Data set: band gap and maximum atomic spin moment of crystals that contain chlorine

The table below gives calculated band gap and maximum atomic spin moment for 8 crystals that contain chlorine, obtained with r2SCAN as implemented in GPAW. The mean atomic mass is not a calculated result. It follows directly from the chemical formula.

<table>
<tr><th>crystal</th><th>band gap (eV)</th><th>max. spin moment of an atom (μB)</th><th>mean atomic mass (u)</th></tr>
<tr><td>LiGaNiCl6 (P-31c)</td><td>1.869</td><td>1.6</td><td>38.67</td></tr>
<tr><td>Cs2TiPCl (P-6m2)</td><td>0.000</td><td>1.2</td><td>76.02</td></tr>
<tr><td>CsCrCl3 (C2/m)</td><td>0.838</td><td>3.5</td><td>58.25</td></tr>
<tr><td>Ca2FeClO3 (P4/nmm)</td><td>0.000</td><td>3.9</td><td>31.35</td></tr>
<tr><td>RbNiCl3 (P6_3/mmc)</td><td>2.245</td><td>1.6</td><td>50.10</td></tr>
<tr><td>Li2CoCl4 (Cmmm)</td><td>0.000</td><td>2.6</td><td>30.66</td></tr>
<tr><td>Ca2Fe2BrClO4 (Cm)</td><td>0.892</td><td>4.0</td><td>37.12</td></tr>
<tr><td>Rb2CuBr2Cl2 (Cmce)</td><td>0.798</td><td>0.5</td><td>66.46</td></tr>
</table>

The values of maximum atomic spin moment span from 0.5 μB (Rb2CuBr2Cl2) up to 4.0 μB (Ca2Fe2BrClO4). There is a broad tendency for a higher mean atomic mass to go with a smaller maximum atomic spin moment. One counter-example is CsCrCl3, whose mean atomic mass of 58.25 u is higher than the 38.67 u of LiGaNiCl6. Even so, its maximum atomic spin moment is larger, at 3.5 μB compared with 1.6 μB.